**Band gaps for crystals of space group Fm-3m that contain oxygen**

This table collects 9 crystals of space group Fm-3m that contain oxygen together with their band gaps. The values come from calculations with PBE, run in SIESTA. A different method, r2SCAN, was used earlier to relax the crystal structures. The mean atomic mass only depends on which atoms are in the formula, so it is not part of the calculated results.

```
crystal    band gap (eV)  mean atomic mass (u)
BaSrTi2O6            1.8                  41.7
Ca2AlBiO6            0.5                  41.2
Sr2MgWO6             2.8                  47.9
Ba2ZrSnO6            3.9                  58.1
AlPb2BiO6            0.0                  74.6
ZrSnPb2O6            2.5                  72.0
NaLaSn2O6            1.4                  49.5
KHf2BiO6             0.9                  70.1
NaLaZr2O6            2.5                  44.0
```

- Of all the crystals in the table, Ba2ZrSnO6 has the largest band gap, 3.9 eV, and AlPb2BiO6 has the smallest, 0.0 eV.
- The band gap does not follow the mean atomic mass in any clear way for these crystals.
- The crystals that contain bismuth, 3 in all, have a mean band gap of 0.5 eV, while the other crystals have a mean of 2.5 eV.

Keep in mind that band gaps calculated with PBE are usually smaller than measured ones.